The table lists the bulk modulus and shear modulus of 13 crystals of space group P2/m that contain oxygen, calculated with MACE-MPA-0 in MACE 0.3.16. The mean atomic mass is determined by the formula and is independent of the calculations. Whether all of these crystals can be prepared is not shown by such calculations, and several exist only in theory.

```
crystal	bulk modulus (GPa)	mean atomic mass (u)	shear modulus (GPa)
TiNb3O8	217.1	38	73.89
SiGeSn2O8	203.7	39	113.18
HfGeSn2O8	187.2	51	95.57
GeSn3O8	182.7	46	92.38
TaSbO5	176.0	55	96.50
Pt3RhO8	172.1	68	77.05
ReWMoO9	157.4	51	92.78
Mg8ZnCdO10	147.9	27	87.69
Mg2ZnGeO4	131.0	31	47.14
CdCoPt2O4	129.3	78	53.51
ScInSeO2	74.9	54	39.27
KYSO	50.9	44	35.39
InAg7O4	40.4	78	2.88
```

A higher shear modulus tends to go with a higher bulk modulus, although not in every case. TaSbO5 has a higher shear modulus than TiNb3O8 (96.50 GPa against 73.89 GPa), yet its bulk modulus is lower, at 176.0 GPa against 217.1 GPa. A mean shear modulus of 100.38 GPa applies to the 3 crystals that contain tin, while the rest average 60.61 GPa. The shear modulus ranges from 2.88 GPa for InAg7O4 to 113.18 GPa for SiGeSn2O8.